The density and bulk modulus shown here were obtained from MACE-MPA-0 calculations in MACE for 12 crystals that contain arsenic.

```
crystal                 density (g/cm³)  bulk modulus (GPa)
Y2AsPO8 (I-42d)                    2.14                70.9
Y2Mg3As4 (P-43m)                   3.44                51.5
Al3Ga3As4P2 (Pmn2_1)               4.00                79.2
YAlGa2As4 (Pm)                     4.42                56.9
Al5Ga5As2C6 (P3m1)                 4.62               117.3
AlGa2As2N (Imm2)                   4.93                75.8
Al2In4Sb3As3 (C2)                  5.02                48.4
Al2Ga2In4Sb3As5 (Amm2)             5.02                51.2
Zn3AsP (Pmm2)                      5.06                64.9
GaIn5As4N2 (P1)                    5.82                67.6
La2As (I4/mmm)                     6.82                56.9
InPt2As (Pmn2_1)                  13.04               133.4
```

The density ranged from 2.14 g/cm³ for Y2AsPO8 to 13.04 g/cm³ for InPt2As. No clear relation between density and bulk modulus could be seen in this table. The mean density was 7.22 g/cm³ for the 4 crystals that contain indium and 4.43 g/cm³ for the remaining ones.